The following table gives work function and surface energy for each of 10 films with (001) faces that contain silicon, as calculated at the PBEsol level in GPAW.

```
crystal,crystal structure,film,work function (eV),surface energy (J/m²)
VW2Si6(001),Immm,14.3 Å,4.911,3.037
PdRuSi2(001),P2_1,9.4 Å,4.810,2.022
CrFeSi2(001),P2_1,13.5 Å,4.718,2.953
NiRuSi2(001),P2_1,4.6 Å,4.509,2.059
NbW2Si6(001),Fmmm,20.5 Å,4.476,2.543
Ni2SiGe(001),P2_1/m,5.7 Å,4.373,1.626
HfTa2Si6(001),C222,13.3 Å,4.232,2.591
SrSi2(001),P4_332,9.7 Å,3.602,0.956
CaSi(001),Cmcm,9.7 Å,3.440,0.896
NaSi2(001),P4_132,8.0 Å,2.978,0.564
```

Among these crystals, VW2Si6(001) has the highest surface energy (3.037 J/m²), while NaSi2(001) has the lowest (0.564 J/m²). There is a general tendency for the work function to be larger in crystals whose surface energy is higher. An exception is found in HfTa2Si6(001) and PdRuSi2(001). The surface energy is 2.591 J/m² for HfTa2Si6(001) and 2.022 J/m² for PdRuSi2(001), so HfTa2Si6(001) has the higher surface energy, while its work function, 4.232 eV, is smaller than that of PdRuSi2(001), 4.810 eV.